## Densities of states near the Fermi level of crystals that contain niobium

Using VASP with AM05, we obtained the densities of states near the Fermi level of 16 crystals that contain niobium, listed in the table below. The crystal structures had been relaxed with r2SCAN before these calculations. The mean atomic mass is not a result of the calculations. It follows directly from the formula.

| crystal | structure | DOS within 0.2 eV of the Fermi level (states/eV per atom) | mean atomic mass (u) |
|---|---|---|---|
| NbVSiC | R3m | 0.932 | 45.99 |
| TiNbC | R3m | 0.746 | 50.93 |
| Nb3C2 | P6_3/mmc | 0.703 | 60.55 |
| ZrNbC | R3m | 0.683 | 65.38 |
| NbNi3 | Pmmn | 0.659 | 67.25 |
| HfNbC | R3m | 0.652 | 94.47 |
| NbMo | Cmmm | 0.633 | 94.43 |
| BaNbAl2O6 | I-42m | 0.585 | 38.02 |
| TaNbP2 | P3m1 | 0.534 | 83.95 |
| TiNbN2 | I4_1/amd | 0.466 | 42.20 |
| Nb5CN4 | R-3m | 0.419 | 53.26 |
| Nb4CN3 | Cmmm | 0.400 | 53.21 |
| Hf3NbN4 | Pm-3m | 0.396 | 85.55 |
| Nb2AlN | P6_3/mmc | 0.279 | 56.70 |
| NbAlC | R3m | 0.203 | 43.97 |
| KSrNbSbO6 | F-43m | 0.161 | 43.74 |

The mean atomic mass and the density of states near the Fermi level show no clear relation in this table. Each step in TiNbC 0.746 states/eV per atom, ZrNbC 0.683 states/eV per atom, HfNbC 0.652 states/eV per atom takes one element one period further down its group, and each step lowers the density of states near the Fermi level. Among the 3 crystals that contain aluminium, the density of states near the Fermi level averages 0.356 states/eV per atom. Outside this group the average is 0.568 states/eV per atom. At the top of the density of states near the Fermi level range stands NbVSiC with 0.932 states/eV per atom. At the bottom stands KSrNbSbO6 with 0.161 states/eV per atom.